For 11 crystals that contain carbon, we calculated the density, mean nearest-neighbour distance and formation energy with PBEsol, using CP2K, and the results are collected in the table below.

```
crystal,density (g/cm³),mean nearest-neighbour distance (Å),formation energy (eV/atom)
MgCO3 (R-3c),2.986,1.46,-2.0258
CaPbB4C4 (I422),4.831,1.80,0.0456
Ge3Sn2C7 (P3m1),5.777,1.82,1.0611
LuNi2B2C (I4/mmm),8.773,1.83,-0.5522
Nb3Si4Ge2C5 (Cm),5.651,1.98,0.0496
AlFe3C (Pm-3m),6.651,2.02,-0.1663
Si4Ge2Pb3C5 (Cm),6.293,2.09,0.5348
Hf2Si3Ge3C2 (R3m),6.479,2.17,0.2115
MoC (WC type),8.712,2.19,-0.2265
Ti3AlC2 (P6_3/mmc),4.319,2.22,-0.8585
GeSn6C (Cm),5.652,2.48,0.4022
```

Across these crystals, knowing the density says little about the mean nearest-neighbour distance. The density ranges from 2.986 g/cm³ for MgCO3 up to 8.773 g/cm³ for LuNi2B2C.